**Results for crystals of three elements: band gaps**

For 10 crystals of three elements, band gaps were calculated with r2SCANh using VASP 6.6.1. The results are given below. The crystal structures were relaxed with PBE beforehand. The mean atomic mass follows directly from the composition and is not a calculation result.

| crystal | structure | band gap (eV) | mean atomic mass (u) |
|---|---|---|---|
| In4AsP3 | Amm2 | 1.012 | 78 |
| HfSiO4 | Cmmm | 3.301 | 45 |
| Sc2InN3 | P-3m1 | 2.102 | 41 |
| MgSnO3 | R32 | 3.526 | 38 |
| ZnGeO3 | Ibam | 3.800 | 37 |
| SnSiO4 | P-42_1m | 3.382 | 35 |
| MgGeO3 | R-3 | 5.236 | 29 |
| ZnSO4 | F-43m | 5.920 | 27 |
| GeCO4 | Cc | 4.905 | 25 |
| ScAl3N4 | Cc | 4.936 | 23 |

A higher mean atomic mass mostly goes with a smaller band gap in this table. MgGeO3 and GeCO4 do not follow this tendency. MgGeO3 has the higher mean atomic mass (29 u against 25 u), but its band gap is larger (5.236 eV against 4.905 eV). The band gap ranges from 1.012 eV for In4AsP3 to 5.920 eV for ZnSO4.